Listed below are 7 crystals that contain tellurium with their formation energy, density of states near the Fermi level and volume per atom. All values were calculated with LDA in Quantum ESPRESSO 7.5.

| crystal | structure | formation energy (eV/atom) | DOS within 0.2 eV of the Fermi level (states/eV per atom) | volume per atom (Å³) |
|---|---|---|---|---|
| ScNbTe4 | P-6m2 | -0.593 | 0.990 | 26.46 |
| Cr2TeSe | P4mm | -0.090 | 0.958 | 19.06 |
| CoTe2 | Pnnm | -0.203 | 0.871 | 20.75 |
| TaMoTeS3 | P3m1 | -0.859 | 0.629 | 18.83 |
| Pt2TeSeS2 | P3m1 | 0.005 | 0.577 | 19.53 |
| RhTe2 | CdI2 type | -0.355 | 0.545 | 23.05 |
| NiTe2 | CdI2 type | -0.229 | 0.520 | 21.42 |

- The largest volume per atom in the table is found for ScNbTe4 (26.46 Å³), and the smallest for TaMoTeS3 (18.83 Å³).
- In this table, the formation energy does not follow the volume per atom in any clear way.
- Similar values of volume per atom, 19.06 Å³ for Cr2TeSe and 18.83 Å³ for TaMoTeS3, go here with clearly different formation energies: -0.090 eV/atom and -0.859 eV/atom.